Calculated band gaps of crystals that contain oxygen

The band gaps in this table rest on calculations with LAK in VASP 6.6.1 and cover 20 crystals that contain oxygen. The geometries rest on a prior relaxation with LDA, a different method from the one used for the values. The formula gives the mean atomic mass directly. It is not an outcome of the calculations.

```
crystal    structure  mean atomic mass (u)  band gap (eV)
SrAu2O4       I4_1/a                    78           2.14
Sr2HfPbO6      Fm-3m                    66           3.77
PbGeO3            Cm                    66           0.43
BaSrO2          R-3m                    64           2.93
AlRuBi2O6       I4/m                    64           0.00
HfTa2NbO8       Cmm2                    63           0.00
Ta2O5         I4/mmm                    63           2.34
Hf2TiWO8        Cmmm                    60           0.00
Sr2NbPbO6     P4/mmm                    57           0.00
Ta2NbMoO8       Cmm2                    57           0.00
ZrHfO4         I-42m                    56           4.95
Sr2HfRuO6     P4/mbm                    55           0.00
LaAlO3          R-3c                    43           4.72
ZrO2          Pca2_1                    41           4.61
SiGeSn2O8       Cmm2                    39           2.76
CaZrO3          P3m1                    36           4.24
SiGeN2O           Cc                    29           4.77
VOF              R-3                    29           0.66
TiO2            Pbcn                    27           3.27
AlSiGeO6          P2                    25           0.00
```

Knowing the mean atomic mass of a crystal here says little about its band gap. The 3 crystals that contain zirconium have a mean band gap of 4.60 eV, the others a mean of 1.63 eV. With mean atomic masses of 64 u and 63 u, AlRuBi2O6 and Ta2O5 are close in mean atomic mass. Their band gaps, 0.00 eV and 2.34 eV, are not. The calculations leave open whether all of these crystals can be made, and some of them exist only on paper.